For 15 films with (11-20) faces, the table gives the density of states near the Fermi level and work function as LDA calculations in VASP yield them. Before these calculations, the crystal structures had been relaxed with r2SCAN.

```
crystal,crystal structure,film,DOS within 0.2 eV of the Fermi level (states/eV per atom),work function (eV)
Si3Ge2C(11-20),P3m1,5.5 Å,0.399,5.1
MoN(11-20),WC type,12.8 Å,0.586,4.6
Al3Ni2(11-20),P-3m1,4.0 Å,0.707,4.8
AgPtBi2(11-20),P-3m1,8.9 Å,0.499,4.6
VGe2(11-20),P6_222,6.3 Å,0.656,4.4
CaSiGe(11-20),R3m,7.8 Å,0.418,3.4
Sb3Te2(11-20),R-3m,10.5 Å,0.447,4.9
TiMoC2(11-20),R-3m,6.1 Å,0.532,4.4
Al3NiPt(11-20),P3m1,8.2 Å,0.339,4.9
NbAlN2(11-20),R-3m,7.2 Å,0.371,3.8
ThAg2(11-20),P6/mmm,12.0 Å,1.019,4.0
CdSnAs2(11-20),R-3m,8.0 Å,0.445,4.9
NiCuSb2(11-20),P-3m1,8.1 Å,0.435,4.8
CuAuSnBi(11-20),P3m1,8.7 Å,0.453,4.6
MoB2(11-20),P6/mmm,4.5 Å,0.591,5.5
```

The density of states near the Fermi level ranges from 0.339 states/eV per atom for Al3NiPt(11-20) to 1.019 states/eV per atom for ThAg2(11-20). Across the table, the work function and the density of states near the Fermi level appear unrelated.